VASP calculations at the PBE level provide the density of states near the Fermi level and maximum shift of a host atom listed here for 15 point defects in crystals that contain tungsten.

| crystal | crystal structure | defect | DOS within 0.4 eV of the Fermi level (states/eV per atom) | max. shift of a host atom (Å) |
|---|---|---|---|---|
| TaW | CsCl type | W vacancy, cell of 31 atoms | 0.785 | 0.063 |
| WP | WC type | W vacancy, cell of 35 atoms | 0.403 | 0.065 |
| TaWMo2P4 | Cm | P vacancy (next to 3 Mo, 1 Ta and 2 W), cell of 23 atoms | 0.537 | 0.070 |
| W5MoN6 | Pmm2 | N vacancy (site 3 of 4), cell of 23 atoms | 0.461 | 0.134 |
| W2C | P-31m | C vacancy (site 2 of 2), cell of 26 atoms | 0.510 | 0.085 |
| WB2 | P6_3/mmc | C interstitial, cell of 49 atoms | 0.279 | 0.771 |
| WMoSi4 | P2_1/m | O interstitial, cell of 25 atoms | 0.174 | 0.299 |
| ZrWBC | R3m | Zr vacancy, cell of 27 atoms | 0.346 | 0.135 |
| W3Mo5 | Pmmm | Mo vacancy (site 2 of 4), cell of 31 atoms | 0.595 | 0.031 |
| TaWMo | P3m1 | Mo-on-Ta antisite, cell of 27 atoms | 0.495 | 0.036 |
| VWMo2Si8 | I-4m2 | Si vacancy (next to 3 Mo, 5 Si and 2 W), cell of 23 atoms | 0.435 | 0.129 |
| TaWC2 | Pmm2 | Ta vacancy, cell of 31 atoms | 0.460 | 0.165 |
| NbWB4 | P-6m2 | B vacancy (site 2 of 6), cell of 47 atoms | 0.273 | 0.109 |
| W2Mo | P-3m1 | W vacancy, cell of 26 atoms | 0.555 | 0.034 |
| W2MoSi4Ge2 | Cm | Si vacancy (next to 5 Ge and 5 W), cell of 26 atoms | 0.350 | 0.188 |

Of all entries, the C interstitial in WB2 has the largest maximum shift of a host atom, at 0.771 Å, and the Mo vacancy in W3Mo5 the smallest, at 0.031 Å. In most cases, the crystals whose maximum shift of a host atom is larger have a lower density of states near the Fermi level. Compared with the B vacancy in NbWB4, the Ta vacancy in TaWC2 has the larger maximum shift of a host atom (0.165 Å against 0.109 Å), yet its density of states near the Fermi level, at 0.460 states/eV per atom against 0.273 states/eV per atom, is higher. The comparison of the N vacancy in W5MoN6 with the W vacancy in WP gives one more exception. Here the N vacancy in W5MoN6 shows the larger maximum shift of a host atom, 0.134 Å against 0.065 Å, whereas its density of states near the Fermi level of 0.461 states/eV per atom is higher than the value of 0.403 states/eV per atom for the W vacancy in WP.